Tabulated are calculated density of states near the Fermi level, substitution energy and distance to the site's neighbours (PBEsol, the unnamed code) for 18 phosphorus-doped crystals.

<table>
<tr><th>crystal</th><th>crystal structure</th><th>defect</th><th>DOS within 0.4 eV of the Fermi level (states/eV per atom)</th><th>substitution energy (eV)</th><th>mean distance to neighbours (Å)</th></tr>
<tr><td>Ba2TiNbO6</td><td>P4/mmm</td><td>P-doped, cell of 30 atoms</td><td>0.178</td><td>6.0</td><td>2.28</td></tr>
<tr><td>HfTi4N5</td><td>R-3m</td><td>P-doped, cell of 40 atoms</td><td>0.390</td><td>3.7</td><td>2.30</td></tr>
<tr><td>Ti2AlN</td><td>P6_3/mmc</td><td>P-doped, cell of 32 atoms</td><td>0.453</td><td>3.5</td><td>2.24</td></tr>
<tr><td>HfTi7N4</td><td>Amm2</td><td>P-doped, cell of 24 atoms</td><td>0.514</td><td>2.7</td><td>2.29</td></tr>
<tr><td>ThSiS</td><td>I4/mmm</td><td>P-doped, cell of 30 atoms</td><td>0.236</td><td>1.6</td><td>2.85</td></tr>
<tr><td>Ti4NbAl2C3</td><td>R3m</td><td>P-doped, cell of 40 atoms</td><td>0.375</td><td>1.5</td><td>2.29</td></tr>
<tr><td>ScInSe2</td><td>R3m</td><td>P-doped, cell of 28 atoms</td><td>0.139</td><td>1.4</td><td>2.63</td></tr>
<tr><td>Zr2TaSiC4</td><td>P3m1</td><td>P-doped, cell of 32 atoms</td><td>0.360</td><td>1.3</td><td>1.93</td></tr>
<tr><td>Sb3Te2</td><td>R-3m</td><td>P-doped, cell of 65 atoms</td><td>0.513</td><td>0.9</td><td>3.02</td></tr>
<tr><td>TiFe4Si3</td><td>P4/mmm</td><td>P-doped, cell of 32 atoms</td><td>0.586</td><td>0.8</td><td>2.34</td></tr>
<tr><td>TaCr3CN3</td><td>P3m1</td><td>P-doped, cell of 32 atoms</td><td>0.496</td><td>0.5</td><td>2.29</td></tr>
<tr><td>NbSi3C4</td><td>P3m1</td><td>P-doped, cell of 32 atoms</td><td>0.296</td><td>0.5</td><td>2.33</td></tr>
<tr><td>GeSn</td><td>P3m1</td><td>P-doped, cell of 24 atoms</td><td>0.208</td><td>0.4</td><td>2.56</td></tr>
<tr><td>Ni2B</td><td>I4/mcm</td><td>P-doped, cell of 24 atoms</td><td>0.632</td><td>-0.2</td><td>2.21</td></tr>
<tr><td>BaCu6As2</td><td>P4/mmm</td><td>P-doped, cell of 36 atoms</td><td>0.300</td><td>-0.3</td><td>2.33</td></tr>
<tr><td>Si5Pb3</td><td>Pmm2</td><td>P-doped, cell of 32 atoms</td><td>0.368</td><td>-0.3</td><td>2.48</td></tr>
<tr><td>Si3GeC2</td><td>Cmc2_1</td><td>P-doped, cell of 24 atoms</td><td>0.185</td><td>-0.5</td><td>2.27</td></tr>
<tr><td>Y2CS</td><td>R-3m</td><td>P-doped, cell of 28 atoms</td><td>0.115</td><td>-2.4</td><td>2.69</td></tr>
</table>

Sorting by substitution energy reveals no consistent pattern in the distance to the site's neighbours. A mean substitution energy of 3.0 eV holds for the 6 crystals that contain titanium, compared with 0.2 eV for the others. Extremes of substitution energy: P-doped Ba2TiNbO6 at 6.0 eV and P-doped Y2CS at -2.4 eV. Energies are given for neutral defects, referenced to the pure elements for exchanged atoms.